The following 17 crystals that contain iron were calculated with PBE+U in VASP, and the table reports their maximum atomic spin moment and formation energy.

```
crystal     structure  max. spin moment of an atom (μB)  formation energy (eV/atom)
K2FeNiF6         Pbam                              3.76                       −2.74
Li2FeSi2O6       C2/c                              3.73                       −2.72
V2FeP2O10      P2_1/c                              3.74                       −2.52
BaFe2B2O6      I4/mcm                              3.74                       −2.49
Nb2CdFeO7        Ima2                              3.76                       −2.43
Ca2FeCoO5          Cc                              4.15                       −2.34
Rb2V2FeO7     P-42_1m                              3.71                       −2.31
Sr2Fe3O5         P2/m                              3.69                       −2.12
LiGa3Fe2O8       Pmna                              4.30                       −2.09
YCr3Fe4O12       C2/m                              4.26                       −2.04
Sr2Fe2CuO5       Immm                              3.65                       −2.03
Zn3FeGe2O8     P2_1/c                              3.75                       −1.87
V2Tl2FeO8        P4bm                              3.68                       −1.81
FeCo3Ge2O8       C2/m                              3.74                       −1.70
K5Mn2FeO6       I-42d                              4.42                       −1.65
Rb4K2Fe2O5       C2/m                              3.65                       −1.47
GdFe4C         P6/mmm                              7.07                       −0.09
```

No clear relation between the maximum atomic spin moment and the formation energy is apparent in this table.